For 11 crystals of space group Fm-3m, the density and volume per atom were calculated with SCAN, using VASP. The results are collected in the table that follows. The mean atomic mass in the table is not a result of the calculations. It follows directly from the chemical formula.

```
crystal    density (g/cm³)  mean atomic mass (u)  volume per atom (Å³)
Li3Cd                3.114                 33.31                17.763
Li3Sb                3.383                 35.65                17.498
Sr2CaMoO6            4.830                 40.73                14.001
Rb2TiCl6             2.917                 47.94                27.290
SrTi2PbO6            6.721                 48.65                12.022
Ca6AuSiN2            3.725                 49.35                22.003
Ba2ZrTiO6            6.169                 50.97                13.721
PrMg3                3.457                 53.46                25.678
Li3Au                6.098                 54.45                14.826
Pd3Sn               11.441                109.49                15.891
TaNbIr6             20.645                178.40                14.349
```

Among these crystals, Rb2TiCl6 has the largest volume per atom, at 27.290 Å³, and SrTi2PbO6 the smallest, at 12.022 Å³. Where the volume per atom is larger, the density is generally lower. The trend fails for Pd3Sn against Sr2CaMoO6: Pd3Sn leads in volume per atom (15.891 Å³ against 14.001 Å³), but its density is higher (11.441 g/cm³ against 4.830 g/cm³). It may seem surprising that Pd3Sn is denser than Sr2CaMoO6 despite its atoms occupying more space. The explanation lies in the mass of those atoms: 109.49 u on average for Pd3Sn, against 40.73 u for Sr2CaMoO6. One more counterexample is found in Ca6AuSiN2 and Li3Sb. Even though Ca6AuSiN2 has the larger volume per atom of the two (22.003 Å³ versus 17.498 Å³), the density of Ca6AuSiN2 is higher, at 3.725 g/cm³ compared with 3.383 g/cm³. With a mean atomic mass of 49.35 u, against 35.65 u for Li3Sb, the atoms of Ca6AuSiN2 are heavy enough to make it the denser of the two, even though its volume per atom is larger. Those 3 crystals that contain oxygen average 13.248 Å³ in volume per atom, while the remaining ones average 19.412 Å³.